We calculated the defect formation energy and density of states near the Fermi level for 7 lanthanum interstitials with r2SCAN in VASP 6.6.1, and the results are listed below.

| crystal | crystal structure | defect | defect formation energy (eV) | DOS within 0.4 eV of the Fermi level (states/eV per atom) |
|---|---|---|---|---|
| La2MgIn9 | P-3m1 | La interstitial, cell of 37 atoms | -1.922 | 0.48 |
| NaLaNi4Si2 | P-6m2 | La interstitial, cell of 33 atoms | -1.874 | 0.59 |
| La2MnSb4 | P-4m2 | La interstitial, cell of 29 atoms | 0.170 | 0.30 |
| La5Sb3 | P6_3/mcm | La interstitial, cell of 33 atoms | 3.315 | 0.92 |
| LaCuAuGe2 | I-4m2 | La interstitial, cell of 26 atoms | 3.616 | 0.30 |
| La2BiTe | I4_1/amd | La interstitial, cell of 33 atoms | 3.981 | 0.58 |
| LaSe | rock salt | La interstitial, cell of 33 atoms | 9.738 | 0.59 |

Knowing the defect formation energy of a crystal here does not tell you much about its density of states near the Fermi level.

All defects here are neutral, and their energies are for atoms exchanged with the pure elements.